Calculated values (SevenNet-l3i5, SevenNet) of the distance to the site's neighbours and change in volume per atom are tabulated for 9 point defects in crystals that contain carbon.

| crystal | crystal structure | defect | mean distance to neighbours (Å) | change in volume (%) |
|---|---|---|---|---|
| CdCN2 | R-3m | Al-doped, cell of 32 atoms | 2.050 | -4.10 |
| SiSnC2 | P6_3mc | 12.5% Bi | 2.256 | 1.39 |
| Al2Fe6C | P4/mmm | Co-doped, cell of 36 atoms | 1.882 | 0.23 |
| Cs4PdPtC4 | P-3m1 | Co-doped, cell of 40 atoms | 1.855 | -0.99 |
| Ta2NbCN2 | Pm | Sb-doped, cell of 36 atoms | 2.297 | 1.27 |
| ZrHfAl4C5 | R3m | N-doped, cell of 33 atoms | 2.054 | -0.92 |
| HfNbCN | R3m | Zr-doped, cell of 28 atoms | 2.294 | 0.81 |
| Ti3CN2 | P-3m1 | O-doped, cell of 24 atoms | 2.210 | 0.23 |
| Ta2Nb4C3 | P-3m1 | 12.5% Mn | 2.077 | -0.77 |

Where the distance to the site's neighbours is larger, the change in volume per atom is mostly larger too. N-doped ZrHfAl4C5 and Co-doped Al2Fe6C run against this. N-doped ZrHfAl4C5 has the larger distance to the site's neighbours (2.054 Å against 1.882 Å), but its change in volume per atom, -0.92 %, is smaller than the 0.23 % of Co-doped Al2Fe6C.